Results for point defects in crystals that contain silicon: density of states near the Fermi level, distance to the site's neighbours and substitution energy

Each row is one of 9 point defects in crystals that contain silicon. The columns hold the density of states near the Fermi level, distance to the site's neighbours and substitution energy. We calculated them in the unnamed plane-wave code with PBEsol.

```
crystal    crystal structure                      defect  DOS within 0.4 eV of the Fermi level (states/eV per atom)  mean distance to neighbours (Å)  substitution energy (eV)
Si5C                   I-4m2  Ge-doped, cell of 54 atoms                                                      0.107                           2.3161                     0.166
Pt2Si                 I4/mmm  Ag-doped, cell of 24 atoms                                                      0.273                           2.7188                     1.652
AlCo2Si2               P-3m1  Ni-doped, cell of 45 atoms                                                      0.306                           2.4732                     0.001
NbPt2Si3              Pmc2_1  Ge-doped, cell of 24 atoms                                                      0.309                           2.6504                     0.460
NbWSi2C4                P3m1   N-doped, cell of 32 atoms                                                      0.347                           2.0396                    -1.754
YSi3                  I4/mmm  Sn-doped, cell of 32 atoms                                                      0.383                           2.7224                     0.638
Hf3Si2                P4/mbm  Al-doped, cell of 30 atoms                                                      0.662                           2.7586                     1.358
Y5Si3               P6_3/mcm  Ga-doped, cell of 32 atoms                                                      0.701                           3.1838                     0.641
ZrTiCoSi2              I-4m2  Mn-doped, cell of 25 atoms                                                      0.803                           3.0587                     2.989
```

The distance to the site's neighbours spans a range from 2.0396 Å for N-doped NbWSi2C4 to 3.1838 Å for Ga-doped Y5Si3. In most cases a larger distance to the site's neighbours goes with a higher substitution energy. The tendency does not always hold. For Ga-doped Y5Si3 the distance to the site's neighbours is 3.1838 Å, for Ag-doped Pt2Si it is 2.7188 Å. The substitution energy of Ga-doped Y5Si3 is 0.641 eV, which is lower than the 1.652 eV of Ag-doped Pt2Si. A note on the defects: they carry no charge, and their energies assume atoms are exchanged with the pure elements.